## Crystals of three elements, densities of states near the Fermi level

Below are densities of states near the Fermi level of 11 crystals of three elements, calculated with SCAN using VASP. The structures were relaxed with r2SCAN beforehand. The mean atomic mass needs no calculation, just the formula.

```json
[
  {"crystal": "GeSnC (Imm2)", "DOS within 0.2 eV of the Fermi level (states/eV per atom)": 0.300, "mean atomic mass (u)": 67.8},
  {"crystal": "Al3Cu3Ag2 (C2/m)", "DOS within 0.2 eV of the Fermi level (states/eV per atom)": 0.218, "mean atomic mass (u)": 60.9},
  {"crystal": "TlPd5As (P4/mmm)", "DOS within 0.2 eV of the Fermi level (states/eV per atom)": 0.153, "mean atomic mass (u)": 115.9},
  {"crystal": "MgAl2Ga (I-4m2)", "DOS within 0.2 eV of the Fermi level (states/eV per atom)": 0.350, "mean atomic mass (u)": 37.0},
  {"crystal": "CdSnO2 (P4/nmm)", "DOS within 0.2 eV of the Fermi level (states/eV per atom)": 0.169, "mean atomic mass (u)": 65.8},
  {"crystal": "HgPb2Se3 (Immm)", "DOS within 0.2 eV of the Fermi level (states/eV per atom)": 0.120, "mean atomic mass (u)": 142.0},
  {"crystal": "Be4CdAu3 (R3)", "DOS within 0.2 eV of the Fermi level (states/eV per atom)": 0.200, "mean atomic mass (u)": 92.4},
  {"crystal": "Ta2MoSi6 (I4/mmm)", "DOS within 0.2 eV of the Fermi level (states/eV per atom)": 0.217, "mean atomic mass (u)": 69.6},
  {"crystal": "MnFeAs (P-62m)", "DOS within 0.2 eV of the Fermi level (states/eV per atom)": 0.301, "mean atomic mass (u)": 61.9},
  {"crystal": "Ni3Cu3Sn2 (Pm)", "DOS within 0.2 eV of the Fermi level (states/eV per atom)": 0.466, "mean atomic mass (u)": 75.5},
  {"crystal": "Cr3W2N5 (P-6m2)", "DOS within 0.2 eV of the Fermi level (states/eV per atom)": 0.812, "mean atomic mass (u)": 59.4}
]
```

A higher mean atomic mass usually goes with a lower density of states near the Fermi level. An exception: Ni3Cu3Sn2 has a higher mean atomic mass than Al3Cu3Ag2 (75.5 u, 60.9 u), and still its density of states near the Fermi level is higher (0.466 states/eV per atom, 0.218 states/eV per atom). The density of states near the Fermi level ranges from 0.120 states/eV per atom for HgPb2Se3 to 0.812 states/eV per atom for Cr3W2N5.